## Crystals of three elements: formation energy and net spin moment per atom

In this experiment the formation energy and net spin moment per atom of 7 crystals of three elements were computed with vdW-DF-cx, and VASP 6.6.1 was used for all runs. The table collects the results.

```
crystal    structure  formation energy (eV/atom)  net moment per atom (μB)
BaMn2Sn2      I4/mmm                      -0.170                      0.00
Fe2Ni3Pt3      P-4m2                      -0.152                      1.17
Fe2Co3Ni3      P-4m2                      -0.039                      1.46
BaMn2In2      I4/mmm                       0.185                      0.00
MnFe2Co         Pmmm                       0.045                      1.98
MnFe2Ni         Pmmm                       0.099                      2.01
BaMn2Pb2      I4/mmm                       0.063                      0.00
```

The formation energy spans from -0.170 eV/atom for BaMn2Sn2 to 0.185 eV/atom for BaMn2In2. Sorting by formation energy does not put the net spin moment per atom values into any recognisable order.